Point defects in crystals that contain magnesium: distance to the site's neighbours, maximum gap near the Fermi level and change in volume per atom

The table below lists 6 point defects in crystals that contain magnesium. For each crystal it gives the distance to the site's neighbours, maximum gap near the Fermi level and change in volume per atom. All values were calculated with PBE in Quantum ESPRESSO.

```
crystal     crystal structure                      defect  mean distance to neighbours (Å)  max. gap near the Fermi level (eV)  change in volume (%)
SrMg2N2                 P-3m1   S-doped, cell of 30 atoms                           2.5103                                 1.6                   4.2
MgO                 rock salt                    12.5% Bi                           2.3853                                 2.8                  15.3
MgZn2O3                  P3m1  Sb-doped, cell of 36 atoms                           2.1778                                 1.1                   4.0
MgCd2Te2Se               P3m1  Cl-doped, cell of 24 atoms                           2.8925                                 0.4                   2.1
KMgF3        cubic perovskite  Al-doped, cell of 35 atoms                           1.8833                                 6.6                   2.0
MgZn4Se2S3                R3m                    16.7% Cl                           2.7238                                 0.4                   3.5
```

There is a tendency in the table. Crystals with a larger maximum gap near the Fermi level generally show a smaller distance to the site's neighbours. It holds for most crystals, but not necessarily for all. Here is one exception. The maximum gap near the Fermi level of S-doped SrMg2N2 is 1.6 eV, and that of Sb-doped MgZn2O3 is 1.1 eV. So S-doped SrMg2N2 has the larger maximum gap near the Fermi level. But the distance to the site's neighbours of S-doped SrMg2N2 is larger: 2.5103 Å, compared with 2.1778 Å for Sb-doped MgZn2O3. The distance to the site's neighbours is largest for Cl-doped MgCd2Te2Se. Its value is 2.8925 Å. The distance to the site's neighbours is smallest for Al-doped KMgF3. Its value is 1.8833 Å.